The table lists Fermi velocity, density of states near the Fermi level, degree of spin polarisation near the Fermi level and net spin moment per atom for 10 crystals that contain manganese, calculated with PBEsol in VASP.

| crystal | mean Fermi velocity (×10⁵ m/s) | DOS within 0.2 eV of the Fermi level (states/eV per atom) | degree of spin polarisation (%) | net moment per atom (μB) |
|---|---|---|---|---|
| MnRu3 (R-3m) | 2.70 | 1.84 | 14.73 | 1.0 |
| Mn3Pd (Cu3Au type) | 3.20 | 1.25 | 17.60 | 0.4 |
| MnFeSO (R3m) | 2.68 | 0.87 | 35.06 | 1.8 |
| MnAu (P4/nmm) | 3.40 | 0.82 | 50.66 | 1.8 |
| MnCoS (half-Heusler) | 2.46 | 0.63 | 99.46 | 1.3 |
| ScMnC2 (R-3m) | 3.64 | 0.49 | 31.17 | 0.4 |
| MnMoP2 (P-3m1) | 3.94 | 0.48 | 2.95 | 0.3 |
| MnCrSeS (P3m1) | 2.54 | 0.46 | 46.46 | 1.7 |
| MnGa2Cu (P4/mmm) | 5.02 | 0.39 | 18.11 | 0.6 |
| MnPdSb (half-Heusler) | 7.93 | 0.27 | 62.36 | 1.3 |

Degree of spin polarisation near the Fermi level is highest for MnCoS (99.46 %) and lowest for MnMoP2 (2.95 %). A higher degree of spin polarisation near the Fermi level generally goes with a larger net spin moment per atom here, though not in every case. One exception: the degree of spin polarisation near the Fermi level of MnCoS is higher than that of MnFeSO, 99.46 % against 35.06 %, yet its net spin moment per atom, 1.3 μB, is smaller than 1.8 μB. Crystals that contain sulfur (3 of them) average 60.33 % in degree of spin polarisation near the Fermi level. The others average 28.23 %.